## Calculated change in volume per atom and density of states near the Fermi level of point defects in crystals that contain silicon

Listed here are 14 point defects in crystals that contain silicon together with their change in volume per atom and density of states near the Fermi level, which were computed with PBE using VASP.

```
crystal      crystal structure                                              defect  change in volume (%)  DOS within 0.4 eV of the Fermi level (states/eV per atom)
NiPt4Si5                  P3m1                          Pd-doped, cell of 30 atoms                  -0.1                                                      0.365
BaIn4Si3                P4/mmm                                            8.33% As                   1.0                                                      0.472
Ni3PdSi2Ge2                 Pm                                              25% Bi                   6.4                                                      0.370
Ni3Pd3Si2Ge                P-6                          As-doped, cell of 27 atoms                   1.0                                                      0.263
LaRu3Si2                P6/mmm                                            16.7% Ga                   0.9                                                      0.844
LaZr3Si4                    Pm  8.33% Nb, −0.75% biaxial strain in the (001) plane                  -0.7                                                      0.451
CoNi3Si8                 Pm-3m                          Bi-doped, cell of 24 atoms                   6.2                                                      0.288
LaSi2                 I4_1/amd                          Ge-doped, cell of 30 atoms                   0.6                                                      0.496
WSi3C4                    P3m1                                            5.56% Al                   0.7                                                      0.248
Si2GeC                    P3m1                          Ga-doped, cell of 36 atoms                   0.6                                                      0.167
HfTi3Si4                    Pm                           W-doped, cell of 32 atoms                  -1.5                                                      0.426
Co3NiSi8                  Pmmm                          Cu-doped, cell of 24 atoms                   1.3                                                      0.211
Pd6Si2Ge                    P3                          Al-doped, cell of 27 atoms                   0.4                                                      0.263
NiSi2                     R-3m     12.5% Sb, −2% biaxial strain in the (111) plane                   7.7                                                      0.360
```

- At one end of the range stands NiSi2 with 12.5% Sb, whose change in volume per atom of 7.7 % is the largest in the table, and at the other end W-doped HfTi3Si4, with -1.5 %.
- The change in volume per atom and the density of states near the Fermi level show no clear relation to each other in this table.
- Among the 6 crystals that contain nickel, the change in volume per atom averages 3.8 %, whereas the others give a mean of 0.2 %.